**Formation energy and volume per atom of crystals that contain carbon**

Each row is one of 9 crystals that contain carbon. The columns give the formation energy and volume per atom. These were calculated in SIESTA with PBE.

| crystal | structure | formation energy (eV/atom) | volume per atom (Å³) |
|---|---|---|---|
| Cs4CuRhC4 | P-3m1 | 0.0728 | 29.297 |
| V4AlC3 | P6_3/mmc | -0.5915 | 10.559 |
| TaWCO | P3m1 | -0.5404 | 12.865 |
| Hf2TaNb2CN4 | Cm | -1.3572 | 11.448 |
| TiTa2C3 | P-3m1 | -0.8107 | 10.927 |
| SiC | P6_3mc | -0.2356 | 10.647 |
| Ta3GeSnC3 | R3m | 0.3900 | 16.609 |
| Li6SeC | P-6m2 | -0.2647 | 13.783 |
| Si2SnPbC2 | Imm2 | 0.3384 | 17.850 |

The largest value of the formation energy is 0.3900 eV/atom, for Ta3GeSnC3. The smallest is -1.3572 eV/atom, for Hf2TaNb2CN4. Crystals with a higher formation energy mostly have a larger volume per atom. V4AlC3 is an exception. Its formation energy is higher than that of Hf2TaNb2CN4 (-0.5915 eV/atom against -1.3572 eV/atom). But its volume per atom is smaller: 10.559 Å³ against 11.448 Å³. SiC and TaWCO are another exception. SiC has the higher formation energy (-0.2356 eV/atom against -0.5404 eV/atom), but its volume per atom is smaller: 10.647 Å³ against 12.865 Å³.